## Computed minimum direct gaps across crystals of space group P3m1

This table covers 9 crystals of space group P3m1. Their minimum direct gaps come from r2SCAN0 calculations run in VASP. All calculations use structures previously relaxed with PBE. No calculation enters the mean atomic mass, which the formula alone fixes.

```
crystal     mean atomic mass (u)  minimum direct gap (eV)
GaAlN2                     31.18                    4.886
MgZn2O3                    33.84                    3.922
MgZn2S3                    41.87                    4.463
Zn6SeS5                    52.63                    3.627
MgZn2Se3                   65.33                    3.511
MgZn2Te3                   89.64                    3.095
Cd8Te3Se4S                101.88                    1.700
HgCdSe2                   117.74                    1.381
Hg6SeS5                   120.23                    0.824
```

Of all entries, GaAlN2 reaches the largest minimum direct gap (4.886 eV) and Hg6SeS5 the smallest (0.824 eV). Where the mean atomic mass is higher, the minimum direct gap is usually smaller. MgZn2S3 and MgZn2O3 run against this tendency: MgZn2S3 has the higher mean atomic mass (41.87 u against 33.84 u), yet its minimum direct gap is larger, 4.463 eV against 3.922 eV.